For 7 crystals that contain carbon, the table gives the density and mean nearest-neighbour distance as calculated with WC in SIESTA. The mean atomic mass follows from the formula alone and was not calculated.

```
crystal     structure  density (g/cm³)  mean nearest-neighbour distance (Å)  mean atomic mass (u)
CaCN2            R-3m              2.3                                1.552                  20.0
MgCO3            R-3c              3.0                                1.463                  16.9
Ca2LaPC          P4mm              3.5                                2.479                  52.4
Ti3AlC2      P6_3/mmc              4.3                                2.224                  32.4
Si3Ge2SnC2         Cm              4.8                                2.089                  46.5
HfNbCN          P-6m2              9.3                                2.150                  74.4
Hf2InC       P6_3/mmc             11.6                                2.472                 121.0
```

Of all entries, Ca2LaPC has the largest mean nearest-neighbour distance (2.479 Å) and MgCO3 the smallest mean nearest-neighbour distance (1.463 Å). On the whole, the mean nearest-neighbour distance is larger where the mean atomic mass is higher. Not all crystals follow this. Si3Ge2SnC2 has a higher mean atomic mass than Ti3AlC2 (46.5 u against 32.4 u) but a smaller mean nearest-neighbour distance (2.089 Å against 2.224 Å).